Below you'll find 8 crystals that contain cobalt with their maximum atomic spin moments. These are calculated values. The method was LDA (VWN), run in FLEUR. I took structures that had already been relaxed with PBE. Mean atomic mass needs no calculation here. The formula alone gives it.

| crystal | max. spin moment of an atom (μB) | mean atomic mass (u) |
|---|---|---|
| HfCo2 (cubic Laves) | 0.3 | 98.79 |
| NbCo2 (cubic Laves) | 0.0 | 70.26 |
| CoCu3 (P4/mmm) | 1.4 | 62.39 |
| Co2P (P-62m) | 0.7 | 49.61 |
| TiCoGe (P-62m) | 0.0 | 59.81 |
| CdCoO2 (Pmmm) | 2.4 | 50.84 |
| Al3Co2Ni (P-3m1) | 0.3 | 42.92 |
| Al2CoCu (P4/mmm) | 0.0 | 44.11 |

There is no clear link between mean atomic mass and maximum atomic spin moment among these crystals.